I calculated the band gaps for 12 crystals that contain selenium with LDA (VWN), using FLEUR MaX-R8.1, and put the results in the table below. Before these calculations, the structures had been relaxed with r2SCAN, which is another method. Mean atomic mass is just worked out from the formula, so it isn't a computed result like the other columns.

```
crystal,structure,band gap (eV),mean atomic mass (u)
Mg3SeO2,P-3m1,0.000,31
Ca3SeO2,P-3m1,1.168,39
Sr3SeO2,P-3m1,1.520,62
Ga2CdSe4,I-4,1.234,81
Ge3SnSe4,C2/m,0.000,82
Ba3SeO2,P-3m1,1.356,87
Sn4TeSe2S,Pmmm,0.000,99
MgPb2Se2S,P3m1,0.280,105
HgCdSe2,Cm,0.000,118
SnPbTeSe,P4/mmm,0.000,133
PbSe,rock salt,0.272,143
SnPb2Te2Se,P-3m1,0.294,145
```

As far as this table goes, the band gap doesn't follow the mean atomic mass in any consistent way. Keep in mind that LDA (VWN) tends to give band gaps smaller than the measured values.